# Crystals of space group P6_3/mmc: minimum direct gaps

I computed minimum direct gaps for 11 crystals of space group P6_3/mmc with r2SCAN, using GPAW. The results are in the table. The geometries come from an earlier r2SCAN+D3(BJ) relaxation. I took the mean atomic mass from the formula, not from the calculations.

| crystal | mean atomic mass (u) | minimum direct gap (eV) |
|---|---|---|
| PF5 | 21.0 | 8.6 |
| GaS | 50.9 | 2.3 |
| AsF5 | 28.3 | 5.8 |
| MoS2 | 53.4 | 1.7 |
| GeC | 42.3 | 1.6 |
| InTe | 121.2 | 0.8 |
| MoSe2 | 84.6 | 1.5 |
| BiF5 | 50.7 | 3.0 |
| GaSe | 74.3 | 1.5 |
| GaTe | 98.7 | 1.2 |
| SbF5 | 36.1 | 5.1 |

Where the minimum direct gap is larger, the mean atomic mass is mostly lower. Compare GaS and GeC. The minimum direct gap of GaS is larger (2.3 eV against 1.6 eV), but its mean atomic mass, 50.9 u, is higher than that of GeC, 42.3 u.